For this exercise we calculated the electron affinity and minimum direct gap of 8 films that contain tin with PW91, using GPAW, and collected the results in the table. We did not relax the structures again, since they had already been relaxed with PBEsol.

```
crystal          crystal structure                     film  electron affinity (eV)  minimum direct gap (eV)
MgZn2SnO4(010)                   –  11 Å, Sn at the surface                   3.279                     2.41
Si3Ge2Sn(010)                 Imm2          4.0 Å, H-capped                   3.289                     1.52
SnPb2TeSe2(010)               Immm                   13.1 Å                   3.469                     0.53
Si3GeSn2(010)                 Imm2          8.3 Å, H-capped                   3.592                     0.77
Si5Sn(010)                    Imm2         17.8 Å, H-capped                   3.820                     0.52
SnSiO4(010)                   Cmmm                    6.4 Å                   5.811                     1.63
GeSnO4(010)                   Cmmm                   13.1 Å                   6.504                     0.92
SnO2(100)                 P4_2/mnm                   11.9 Å                   6.597                     1.52
```

The minimum direct gap is largest for MgZn2SnO4(010), at 2.41 eV, and smallest for Si5Sn(010), at 0.52 eV. Sorting the crystals by minimum direct gap does not bring any order into the electron affinity. The 4 crystals that contain oxygen have a mean minimum direct gap of 1.62 eV, the others one of 0.83 eV.